## Table of band gap and volume per atom for crystals that contain yttrium

For 13 crystals that contain yttrium, the band gap and volume per atom were calculated with PBEsol, using Quantum ESPRESSO. The table collects the results. The mean atomic mass is not a calculated result. It follows directly from the formula.

```
crystal             structure  band gap (eV)  volume per atom (Å³)  mean atomic mass (u)
YN                     P4/nmm            1.1                14.979                  51.5
Y2ScAlN4                 C2/m            0.2                12.058                  38.2
YInAu2                Heusler            0.0                20.331                 149.4
YNi3               Cu3Au type            0.0                13.662                  66.2
NaYO2                    R-3m            4.4                13.697                  36.0
YSc4N5                   I4/m            0.0                11.798                  33.9
YB4                    P4/mbm            0.0                 9.956                  26.4
YScO3        cubic perovskite            2.4                12.492                  36.4
YNbN2                   P-6m2            0.0                12.042                  52.5
Li2LaYCu4P4             P-3m1            0.0                15.009                  51.6
YScO3                  I4/mcm            2.9                12.130                  36.4
YAlO3                    Pnma            5.7                10.151                  32.8
Y3AlN4                 I4/mmm            0.4                13.369                  43.7
```

Of all entries, YInAu2 shows the largest volume per atom and YB4 the smallest volume per atom. In general, the mean atomic mass is higher where the volume per atom is larger, though not in every case. NaYO2 and YNbN2 go against the tendency. With 13.697 Å³ against 12.042 Å³, the volume per atom of NaYO2 is larger, while its mean atomic mass, 36.0 u, is lower than that of YNbN2, 52.5 u.